Each row holds one of 9 crystals of space group Cm. The columns give effective hole mass, formation energy and mean nearest-neighbour distance. The values come from calculations with rev-vdW-DF2 in VASP.

| crystal | hole mass (mₑ) | formation energy (eV/atom) | mean nearest-neighbour distance (Å) |
|---|---|---|---|
| B5SbN6 | 1.25 | -0.957 | 1.507 |
| ScB5N6 | 2.04 | -1.278 | 1.510 |
| Al2B3PN4 | 0.41 | -0.794 | 1.543 |
| SnPbO2 | 1.53 | -1.276 | 2.201 |
| Ga2SeS | 0.34 | -0.585 | 2.412 |
| Ge6Sn2SeS7 | 0.49 | -0.423 | 2.495 |
| BiSbS3 | 1.77 | -0.378 | 2.580 |
| Sn8Se5S3 | 0.30 | -0.516 | 2.707 |
| Sb4Te2Se3S | 0.20 | -0.241 | 2.879 |

Of the crystals in the table, Sb4Te2Se3S has the highest formation energy, at -0.241 eV/atom. The lowest formation energy belongs to ScB5N6, at -1.278 eV/atom. The table shows a tendency. As the mean nearest-neighbour distance grows, the formation energy mostly grows as well. Compare ScB5N6 with B5SbN6. The mean nearest-neighbour distance of ScB5N6 is larger: 1.510 Å against 1.507 Å. The formation energy of ScB5N6 is lower: -1.278 eV/atom against -0.957 eV/atom. Crystals that contain sulfur number 5. Their formation energy averages -0.429 eV/atom. The rest average -1.076 eV/atom.